**Crystals that contain silicon compared by volume per atom, minimum optical phonon frequency and Debye temperature**

Below are 10 crystals that contain silicon. The volume per atom, minimum optical phonon frequency and Debye temperature shown for them are SevenNet-l3i5+D3(BJ) results from SevenNet 0.13.0. The mean atomic mass needs no calculation of this kind. You can read it off the formula.

<table>
<tr><th>crystal</th><th>mean atomic mass (u)</th><th>volume per atom (Å³)</th><th>min. optical phonon at Γ (cm⁻¹)</th><th>elastic Debye temperature (K)</th></tr>
<tr><td>TiSiO4 (Cmmm)</td><td>23.32</td><td>9.2</td><td>169.8</td><td>897.34</td></tr>
<tr><td>Mg3Ti2ZnSi2O12 (P1)</td><td>24.11</td><td>11.0</td><td>114.3</td><td>567.80</td></tr>
<tr><td>TiSiC2 (P6_3mc)</td><td>24.99</td><td>11.7</td><td>71.0</td><td>574.79</td></tr>
<tr><td>ZrNb2Si3O12 (P1)</td><td>30.74</td><td>16.2</td><td>37.1</td><td>277.40</td></tr>
<tr><td>Si5PbN8 (R-3m)</td><td>32.83</td><td>9.4</td><td>123.2</td><td>830.05</td></tr>
<tr><td>Zn4SiSnO8 (I-4)</td><td>38.31</td><td>12.6</td><td>77.0</td><td>353.95</td></tr>
<tr><td>ZrHf2Si3O12 (P1)</td><td>40.25</td><td>16.7</td><td>32.7</td><td>249.27</td></tr>
<tr><td>Cd4SiGeO8 (P2/m)</td><td>48.45</td><td>11.4</td><td>76.6</td><td>414.17</td></tr>
<tr><td>HfSiC2 (P3m1)</td><td>57.65</td><td>13.3</td><td>138.7</td><td>340.07</td></tr>
<tr><td>HfSiC2 (R3m)</td><td>57.65</td><td>13.1</td><td>21.5</td><td>371.60</td></tr>
</table>

Now compare the Debye temperature with the volume per atom. Crystals whose Debye temperature is higher mostly have a smaller volume per atom. This is a tendency, not a strict rule. TiSiC2 and Mg3Ti2ZnSi2O12 break the pattern. The Debye temperature of TiSiC2 is higher: 574.79 K against 567.80 K. But its volume per atom is larger: 11.7 Å³ against 11.0 Å³.